Band gap and effective hole mass of crystals that contain oxygen

We report here the band gap and effective hole mass of 19 crystals that contain oxygen, as calculated at the LDA level in SIESTA. Structural relaxation had been performed separately, using PBE, before the properties were calculated.

```
crystal             band gap (eV)  hole mass (mₑ)
MgZn2SnO4 (C2/m)              1.2            0.86
ScAlO3 (R3c)                  4.6            1.11
SiGeO4 (I4_1md)               2.4            1.30
Sr2ZrTiO6 (P4/mmm)            1.7            1.35
SrCaTiO4 (I4mm)               1.8            1.41
SiGe3Sn4O16 (Pmm2)            0.7            1.44
Si3GeSn4O16 (Pmm2)            1.4            1.44
ZrSiGe2O6 (P4/mmm)            0.9            1.49
ZrTiGe2O6 (P4/mmm)            0.9            1.54
ZrSi2GeO8 (P2/m)              1.2            1.60
KYZr2O6 (Amm2)                3.5            1.64
SiCO4 (P4/nbm)                1.1            1.69
ZrGeO4 (Cmmm)                 1.0            1.73
KBe2BCl2O3 (R32)              5.3            1.96
Zr2SiGeO8 (Pmmm)              0.8            2.12
Li7AuO4 (R-3m)                2.5            2.12
ScInCdO4 (Imma)               1.7            2.18
ZrHf3O8 (Cmmm)                3.5            2.23
Zn5GeO6 (P3m1)                0.4            3.08
```

Within this set, the band gap does not vary with the effective hole mass in any systematic way. Values of the effective hole mass range from 0.86 mₑ for MgZn2SnO4 to 3.08 mₑ for Zn5GeO6. Separating the table into the 3 crystals that contain tin and the others gives mean effective hole masses of 1.25 mₑ and 1.78 mₑ respectively. Calculations with LDA usually give band gaps smaller than the measured ones, and the values here should be read with this in mind.